For 10 crystals of space group P6_3/mmc that contain arsenic, lattice parameter a and shear modulus were computed using PET-MAD-S 1.6 in UPET, and the results are collected below.

```
crystal,a (Å),shear modulus (GPa)
K2HgAs,5.24,5
K2LiAs,4.96,11
K2AgAs,4.86,11
BaAgAs,4.63,33
NaAgAs,4.61,22
NaAuAs,4.27,13
NaCuAs,3.99,17
BeInAs,3.78,16
LiBeAs,3.76,36
Hf2AsP,3.71,81
```

Broadly, where the lattice parameter a is larger, the shear modulus is lower. Compare BaAgAs with BeInAs. The lattice parameter a of BaAgAs is 4.63 Å, that of BeInAs 3.78 Å, and yet the shear modulus of BaAgAs (33 GPa) is higher than that of BeInAs (16 GPa). The 3 crystals that contain potassium have a mean lattice parameter a of 5.02 Å. The others average 4.11 Å.